**Calculated values of net spin moment per atom and density for crystals that contain oxygen**

The net spin moment per atom and density of 14 crystals that contain oxygen were computed at the AM05 level with SIESTA 5.4.2. The table below gives the results. The mean atomic mass in the table was not a calculated result but followed from the formula.

```
crystal           net moment per atom (μB)  density (g/cm³)  mean atomic mass (u)
FeRuBi2O6 (C2/m)                      0.48             9.18                 67.09
FeRuBi2O6 (R3)                        0.39             9.15                 67.09
BaRu2PbO6 (Imm2)                      0.33             8.51                 64.27
TiAlBi2O6 (Amm2)                      0.00             8.38                 58.88
MnPbO4 (Cmmm)                         0.50             7.61                 54.36
Sr2HfRuO6 (I4/m)                      0.20             7.16                 55.08
BaSrRu2O6 (Imm2)                      0.32             7.00                 52.31
ZrTiWMoO8 (Pm)                        0.12             6.61                 45.57
Sc2RuBiO6 (R3)                        0.10             6.61                 49.60
VSnO4 (Cmmm)                          0.17             5.80                 38.94
V3SnO8 (Immm)                         0.25             5.32                 33.29
GeNi2O4 (I-42m)                       0.57             4.78                 36.29
V2Mn2O7 (C2/m)                        0.91             4.02                 29.43
KCoO4 (I4_1/a)                        0.33             2.72                 27.00
```

Across the entries, the net spin moment per atom and the mean atomic mass varied without a clear pattern between them. Of all entries, V2Mn2O7 gave the largest net spin moment per atom (0.91 μB) and TiAlBi2O6 the smallest (0.00 μB).